For each of 16 arsenic-doped crystals that contain selenium, the table gives substitution energy, distance to the site's neighbours and change in volume per atom. These are PET-OMat-S+D3(BJ) results obtained with UPET.

```
crystal,crystal structure,defect,substitution energy (eV),mean distance to neighbours (Å),change in volume (%)
WSeS,C2/m,"As-doped, cell of 24 atoms",1.76,2.5633,0.5
Hf4SeS7,P3m1,"As-doped, cell of 36 atoms",2.82,2.6230,0.4
ZrHf2Se4S2,Cm,"As-doped, cell of 27 atoms",2.54,2.6514,0.0
Ga4SeS3,P3m1,"As-doped, −2.4% biaxial strain in the (0001) plane, cell of 32 atoms",1.56,2.4174,-0.1
MoSeS,P-3m1,"As-doped, cell of 36 atoms",1.60,2.5638,-0.1
Al2Se3,Cc,"As-doped, cell of 30 atoms",1.93,2.3888,-0.1
ZnSe2,Pa-3,"As-doped, cell of 24 atoms",0.82,2.5034,-0.2
In4Se3S,P3m1,"As-doped, cell of 32 atoms",1.45,2.6028,-0.3
MoSe2,R3m,"As-doped, −0.75% biaxial strain in the (0001) plane, cell of 36 atoms",1.06,2.5602,-0.3
GaSe,R3m,"As-doped, cell of 28 atoms",1.25,2.4327,-0.6
BiSbSe2Br2,P2_1/m,"As-doped, cell of 24 atoms",1.07,2.7175,-1.0
BiSb3Te3Se3,P1,"As-doped, cell of 30 atoms",0.44,2.8863,-1.1
TiSnSeS3,P3m1,"As-doped, cell of 24 atoms",1.70,2.5984,-1.2
Sb4Te3Se3,Pm,"As-doped, cell of 40 atoms",0.65,2.9691,-1.4
GaTlTeSe,P-6m2,"As-doped, cell of 32 atoms",0.88,2.4741,-1.6
BiSbTeSe2,R3m,"As-doped, cell of 35 atoms",0.54,2.7441,-1.7
```

The table shows a tendency toward a larger change in volume per atom in crystals with a higher substitution energy. As-doped TiSnSeS3 and As-doped ZnSe2 depart from this. The substitution energy of As-doped TiSnSeS3 is higher (1.70 eV against 0.82 eV), but its change in volume per atom is smaller (−1.2 % against −0.2 %). All defects are neutral, and their energies are for atom exchange with the pure elements.